# Films with (11-20) faces: minimum direct gap, ionisation energy and electron affinity

Here are 10 films with (11-20) faces with their minimum direct gap, ionisation energy and electron affinity. The values were calculated with HSE06@PBE, using GPAW. For the crystal structures, a relaxation with another method, r2SCAN, was done first.

```
crystal          crystal structure    film  minimum direct gap (eV)  ionisation energy (eV)  electron affinity (eV)
CsAsF6(11-20)                  R-3   3.7 Å                      8.4                    10.8                   2.489
KBrO3(11-20)                   R3m  11.9 Å                      5.5                     7.5                   2.040
MgZnO2(11-20)                P-6m2   5.2 Å                      4.0                     6.2                   3.211
MgCdTe2(11-20)                 R3m   4.6 Å                      3.1                     6.1                   3.029
CdS(11-20)                wurtzite   6.2 Å                      2.9                     6.7                   3.826
ZnCdSe2(11-20)                P3m1   6.2 Å                      2.8                     6.5                   3.683
CdGeO3(11-20)                 R-3c   7.9 Å                      2.4                     7.8                   5.322
InAlN2(11-20)                  R3m   5.0 Å                      1.6                     5.7                   4.219
Ga3AlAs4(11-20)               P3m1   6.0 Å                      1.6                     5.8                   4.222
KBiS2(11-20)                  R-3m   6.2 Å                      1.4                     4.6                   3.257
```

As a rough guide, the crystals whose minimum direct gap is larger are mostly also the ones whose ionisation energy is higher. Compare MgZnO2(11-20) with CdGeO3(11-20): the minimum direct gap is 4.0 eV for MgZnO2(11-20) and 2.4 eV for CdGeO3(11-20), so MgZnO2(11-20) has the larger minimum direct gap. Even so, its ionisation energy of 6.2 eV is lower than the 7.8 eV of CdGeO3(11-20).

MgCdTe2(11-20) and ZnCdSe2(11-20) go against the trend as well. The minimum direct gap of MgCdTe2(11-20) is larger (3.1 eV compared with 2.8 eV), but its ionisation energy (6.1 eV) is lower than that of ZnCdSe2(11-20) (6.5 eV). Of the crystals in the table, CsAsF6(11-20) has the highest ionisation energy (10.8 eV) and KBiS2(11-20) the lowest ionisation energy (4.6 eV).